For this part of the report we calculated the band gaps of 16 crystals of three elements using PBE+D3(BJ) in GPAW, and the results are collected in the table. All crystal structures come from an earlier relaxation with PBE. The mean atomic mass column is simply worked out from each formula.

| crystal | structure | band gap (eV) | mean atomic mass (u) |
|---|---|---|---|
| Ba2SI2 | Ibam | 2.737 | 112.10 |
| In2SbAs | R3m | 0.000 | 106.58 |
| In2CdSe4 | Aem2 | 0.742 | 93.99 |
| In2CdSe4 | I-42m | 0.751 | 93.99 |
| In3As2P | P3m1 | 0.000 | 87.55 |
| InCuSe2 | I-42d | 0.000 | 84.08 |
| Ga2SbAs | Pmc2_1 | 0.000 | 84.03 |
| In2AsP | I-42d | 0.000 | 83.88 |
| KLaBr4 | R-3m | 3.249 | 82.94 |
| NaBiS2 | Fdd2 | 1.208 | 74.02 |
| MgCdSe2 | P3m1 | 1.264 | 73.66 |
| Ga2PN | R3m | 0.000 | 46.11 |
| LiInO2 | I4_1/amd | 1.793 | 38.44 |
| Al2GaP3 | Cmc2_1 | 1.758 | 36.10 |
| Al2PN | Pmc2_1 | 0.562 | 24.74 |
| Al2PN | P3m1 | 0.000 | 24.74 |

For these crystals, the mean atomic mass does not follow the band gap in any obvious way. We split the table into the 4 crystals that contain arsenic and the others. The mean band gap is 0.000 eV for the first group and 1.172 eV for the second. The band gaps here come from PBE+D3(BJ), which usually gives values smaller than measured ones.